**Degree of spin polarisation near the Fermi level, maximum atomic spin moment and density of states near the Fermi level of crystals of three elements**

For 10 crystals of three elements, the degree of spin polarisation near the Fermi level, maximum atomic spin moment and density of states near the Fermi level were calculated with WC. The calculations were run in SIESTA, and the results are collected in the table below. Before these calculations, all structures were relaxed with PBEsol. The mean atomic mass is not a calculated result. It follows directly from the chemical formula.

```
crystal   structure  mean atomic mass (u)  degree of spin polarisation (%)  max. spin moment of an atom (μB)  DOS within 0.2 eV of the Fermi level (states/eV per atom)
MnCu2Sn        Cmcm                 75.19                             22.0                             3.439                                                      0.477
FeHO2          Cmcm                 22.21                             23.1                             3.433                                                      0.526
SrRuO3       I4/mcm                 47.34                             19.4                             1.057                                                      0.533
FeHS2          Cmcm                 30.24                             36.6                             0.595                                                      0.623
FeHSe2         Cmcm                 53.70                             52.9                             0.896                                                      0.774
CoCu2Pt2        R3m                115.24                             54.4                             1.767                                                      0.777
FeCoPt2       I-4m2                126.23                             53.7                             2.975                                                      0.867
Fe2Ni3Pt     P4/mmm                 80.47                             56.3                             2.734                                                      1.022
CoNiPt2       I-4m2                126.95                             56.8                             1.841                                                      1.179
MnNi6Pt      P4/mmm                 75.27                             36.4                             3.197                                                      1.490
```

The degree of spin polarisation near the Fermi level ranges from 19.4 % for SrRuO3 to 56.8 % for CoNiPt2. The table shows a tendency for the mean atomic mass to grow as the degree of spin polarisation near the Fermi level grows. FeHS2 and MnCu2Sn run against this tendency. FeHS2 has the higher degree of spin polarisation near the Fermi level (36.6 % against 22.0 %), yet its mean atomic mass is lower (30.24 u against 75.19 u). FeHSe2 and FeCoPt2 have nearly the same degree of spin polarisation near the Fermi level, at 52.9 % and 53.7 %. Their mean atomic masses, however, differ clearly: 53.70 u and 126.23 u.